## Calculated Fermi velocity and formation energy of crystals of three elements

Here are the Fermi velocity and formation energy I calculated for 7 crystals of three elements, using PBEsol as implemented in VASP 6.6.1. The mean atomic mass in the table is not a result of the calculations but follows directly from the formula.

\begin{tabular}{lrrrr}
\hline
crystal & structure & mean atomic mass (u) & mean Fermi velocity (×10⁵ m/s) & formation energy (eV/atom) \\
\hline
Fe2NiRu & P4/mmm & 67.9 & 2.283 & 0.157 \\
FeCo2Pt & P4/mmm & 92.2 & 3.196 & -0.084 \\
ZrCrSb2 & P-3m1 & 96.7 & 3.601 & -0.294 \\
PdRuSi2 & P4/mmm & 65.9 & 5.283 & -0.480 \\
TiCuMo & half-Heusler & 69.1 & 1.895 & 1.062 \\
MnCrC2 & Amm2 & 32.7 & 3.632 & 0.283 \\
Ta2SiC & R-3m & 100.5 & 5.261 & -0.435 \\
\hline
\end{tabular}

No crystal in the table has a formation energy above that of TiCuMo, which is 1.062 eV/atom, or below that of PdRuSi2, which is -0.480 eV/atom. The formation energy and the Fermi velocity broadly run against each other here, so that a higher formation energy usually comes with a lower Fermi velocity. MnCrC2 and FeCo2Pt go against the trend. With a formation energy of 0.283 eV/atom, MnCrC2 lies above FeCo2Pt at -0.084 eV/atom, while its Fermi velocity is higher, at 3.632 ×10⁵ m/s against 3.196 ×10⁵ m/s.